For 12 crystals that contain zinc we collect here the mean nearest-neighbour distance, band gap and maximum zone-centre phonon frequency without LO shift, obtained from calculations with PBEsol in Quantum ESPRESSO 7.5.

| crystal | structure | mean nearest-neighbour distance (Å) | band gap (eV) | max. phonon at Γ, no LO shift (cm⁻¹) |
|---|---|---|---|---|
| ZnCdSeS | Pmm2 | 2.418 | 0.9 | 269.80 |
| Mg3ZnO4 | Pmm2 | 2.006 | 1.8 | 546.66 |
| ZrZnO3 | R3c | 2.008 | 3.7 | 725.92 |
| Zn2Pb | antifluorite | 2.811 | 0.0 | 121.58 |
| ZrZn2 | cubic Laves | 2.717 | 0.0 | 279.37 |
| ZnBe2N2 | P-3m1 | 1.845 | 3.3 | 701.68 |
| Mg2ZnS3 | P-3m1 | 2.551 | 1.5 | 378.49 |
| ZnCdO2 | P-4m2 | 2.033 | 0.0 | 493.20 |
| Zn3CdTe4 | P3m1 | 2.651 | 0.9 | 194.52 |
| CsZnAs3O6 | R3 | 1.913 | 2.9 | 784.06 |
| Mg3ZnS4 | P4/mmm | 2.541 | 1.0 | 319.47 |
| ZnHgSe2 | P-4m2 | 2.505 | 0.0 | 207.62 |

- The mean nearest-neighbour distance is largest for Zn2Pb (2.811 Å) and smallest for ZnBe2N2 (1.845 Å).
- The maximum zone-centre phonon frequency without LO shift and the mean nearest-neighbour distance broadly run against each other: where the maximum zone-centre phonon frequency without LO shift is higher, the mean nearest-neighbour distance is usually smaller.
- The tendency breaks down for Mg2ZnS3 and ZnCdSeS: Mg2ZnS3 has the higher maximum zone-centre phonon frequency without LO shift of the two (378.49 cm⁻¹ against 269.80 cm⁻¹), yet its mean nearest-neighbour distance (2.551 Å) is larger than that of ZnCdSeS (2.418 Å).